Computed work function and density of states near the Fermi level across films that contain hafnium

In this experiment the work function and density of states near the Fermi level of 11 films that contain hafnium were computed with r2SCAN, and the unnamed code was used for all runs. The table collects the results. The structures used here had been relaxed beforehand with a different method, PBE.

```
crystal           crystal structure    film  work function (eV)  DOS within 0.2 eV of the Fermi level (states/eV per atom)
ZrHfSi2(010)                 Pmc2_1  15.9 Å               3.896                                                       0.54
HfTaNb2N4(11-20)               P3m1   7.5 Å               4.059                                                       0.54
HfNbAl6(010)                   C2/m   5.8 Å               4.370                                                       0.66
HfTiCN(11-20)                   R3m   7.9 Å               3.214                                                       0.27
HfNbW2C3(11-20)                 R3m   7.9 Å               3.664                                                       0.48
HfSi(100)                      Pnma   6.9 Å               2.800                                                       0.40
Hf4CdPd(100)                   C2/m   5.9 Å               3.835                                                       1.93
HfWN2(11-20)                  P-6m2   5.9 Å               4.248                                                       0.67
ZrHfNbN3(11-20)                P3m1   6.4 Å               3.092                                                       0.50
HfTiMo2C4(010)                 C2/m   7.8 Å               3.829                                                       0.54
ZrHf3CN3(11-20)                 R3m   6.5 Å               3.262                                                       0.47
```

Crystals with a larger work function tend to have a higher density of states near the Fermi level as well. The tendency does not hold for HfTaNb2N4(11-20) compared with Hf4CdPd(100). With 4.059 eV its work function is larger than the 3.835 eV of Hf4CdPd(100), while its density of states near the Fermi level of 0.54 states/eV per atom is lower than 1.93 states/eV per atom. With a work function of 3.896 eV for ZrHfSi2(010) and 3.835 eV for Hf4CdPd(100), the two crystals are almost alike in this respect, yet their density of states near the Fermi level differs markedly, 0.54 states/eV per atom compared with 1.93 states/eV per atom.